## Results for crystals of space group Cmcm that contain boron: Fermi velocity, lattice parameter b and lattice parameter c

The following 6 crystals of space group Cmcm that contain boron were calculated with PBE in VASP. The table gives their Fermi velocity, lattice parameter b and lattice parameter c.

```
crystal,mean Fermi velocity (×10⁵ m/s),b (Å),c (Å)
CrB,3.289,7.837,2.914
WB,6.572,8.512,3.105
MnB,3.152,7.599,2.957
VB,3.854,8.039,2.968
CoB,3.191,7.196,3.032
MoB,5.680,8.533,3.089
```

Of the crystals in the table, WB has the highest Fermi velocity, at 6.572 ×10⁵ m/s, and MnB has the lowest Fermi velocity, at 3.152 ×10⁵ m/s. Ranked by Fermi velocity, the crystals largely follow the same ranking in lattice parameter b, but the match is not exact. WB is an exception to this: its Fermi velocity is higher than that of MoB (6.572 ×10⁵ m/s against 5.680 ×10⁵ m/s), yet its lattice parameter b is smaller (8.512 Å against 8.533 Å). For CrB 3.289 ×10⁵ m/s, MoB 5.680 ×10⁵ m/s, WB 6.572 ×10⁵ m/s, where only one element changes down a group, each step gives a larger value of Fermi velocity.